**Minimum direct gaps of crystals of space group Amm2**

The table holds calculated minimum direct gaps for 10 crystals of space group Amm2. The method was r2SCAN+rVV10, and the program was VASP. The crystal structures were relaxed beforehand with r2SCAN. The mean atomic mass was worked out from the formula. It is not a result of the calculations.

\begin{tabular}{lrr}
\hline
crystal & minimum direct gap (eV) & mean atomic mass (u) \\
\hline
Ga2In6Te7S & 0.184 & 109.6 \\
KScPb2S6 & 0.868 & 69.1 \\
Al2Ga2SbAs3 & 0.466 & 67.5 \\
KScHf2O6 & 4.134 & 53.7 \\
Sr3ZrHfTiO9 & 3.318 & 48.3 \\
KScSn2O6 & 2.911 & 41.7 \\
MgZn2CdO4 & 1.095 & 41.4 \\
KScZr2O6 & 4.183 & 36.2 \\
ZrSiGe2O6 & 3.445 & 36.1 \\
KScTi2O6 & 3.396 & 27.6 \\
\hline
\end{tabular}

Of all the crystals, KScZr2O6 has the largest minimum direct gap. It is 4.183 eV. At the other end stands Ga2In6Te7S, with 0.184 eV. Sort the crystals by minimum direct gap. The mean atomic mass then mostly falls. So a larger minimum direct gap tends to mean a lower mean atomic mass.

Compare KScHf2O6 and MgZn2CdO4. The minimum direct gap is larger for KScHf2O6, 4.134 eV against 1.095 eV. Still, the mean atomic mass of KScHf2O6 is higher, 53.7 u against 41.4 u. Going down the group in KScTi2O6 3.396 eV, KScZr2O6 4.183 eV, KScHf2O6 4.134 eV, the minimum direct gap does not follow a single trend.